# Comparing maximum atomic spin moment and density of states near the Fermi level among point defects in crystals that contain nickel

Using the unnamed code with r2SCAN, the maximum atomic spin moment and density of states near the Fermi level were calculated for 11 point defects in crystals that contain nickel, and the results are gathered in the table.

```
crystal	crystal structure	defect	max. spin moment of an atom (μB)	DOS within 0.4 eV of the Fermi level (states/eV per atom)
LiNiP2O7	C2	O vacancy (site 3 of 4), cell of 32 atoms	1.61	0.15
Al2NiCu	Cm	11.1% Fe	1.80	0.27
AlNi	R-3m	Fe-doped, +1.6% biaxial strain in the (0001) plane, cell of 32 atoms	2.38	0.47
Co2Ni2SiGe	Pm	25% Pt	1.40	0.48
MnFeNi5Pt	Pmm2	Au-doped, cell of 32 atoms	3.69	0.51
AlNi3	Cu3Au type	Fe-doped, cell of 32 atoms	2.99	0.57
Ni3W4	Fmm2	25% Mn	3.49	0.72
TaNi5	F-43m	Fe-doped, cell of 24 atoms	3.15	0.81
NiPt3	Cu3Au type	16.7% Zn	0.90	0.82
Co5Ni4	I4/mmm	Au-doped, cell of 27 atoms	1.99	0.91
Ni8Ge	I4/mmm	Ni vacancy (next to 1 Ge and 11 Ni), cell of 26 atoms	0.65	1.06
```

The density of states near the Fermi level does not follow the maximum atomic spin moment in any clear way across this set. The density of states near the Fermi level spans from 0.15 states/eV per atom for the O vacancy in LiNiP2O7 up to 1.06 states/eV per atom for the Ni vacancy in Ni8Ge. The mean density of states near the Fermi level is 0.44 states/eV per atom among the 3 crystals that contain aluminium and 0.68 states/eV per atom among the rest.